Computed volume per atom and band gap for a set of crystals that contain strontium

For 8 crystals that contain strontium, the volume per atom and band gap were calculated with r2SCAN using GPAW, and the results are given below. No calculation is required for the mean atomic mass, which is fixed by the formula.

| crystal | structure | volume per atom (Å³) | mean atomic mass (u) | band gap (eV) |
|---|---|---|---|---|
| Sr2TaInO6 | Fm-3m | 13.664 | 56.7 | 4.90 |
| SrHBr | P4/nmm | 21.752 | 56.2 | 4.28 |
| Ba2SrTi3O9 | Pm | 12.741 | 43.3 | 2.52 |
| SrZn2N2 | P-3m1 | 13.404 | 49.3 | 0.94 |
| Ba3Sr5 | I4/mmm | 60.281 | 106.3 | 0.00 |
| SrSn2 | P6/mmm | 33.012 | 108.3 | 0.00 |
| Sr2TiRuO6 | I4/m | 12.022 | 42.0 | 0.00 |
| SrMg | CsCl type | 37.054 | 56.0 | 0.00 |

Crystals with a higher mean atomic mass tend to have a larger volume per atom as well. One deviation is found for Sr2TaInO6 and SrMg. The mean atomic mass is 56.7 u for Sr2TaInO6 and 56.0 u for SrMg, while the volume per atom is 13.664 Å³ and 37.054 Å³, so the volume per atom of Sr2TaInO6 is smaller despite its higher mean atomic mass. A similar mean atomic mass does not imply a similar volume per atom, as seen for Sr2TaInO6 (56.7 u, 13.664 Å³) and SrMg (56.0 u, 37.054 Å³).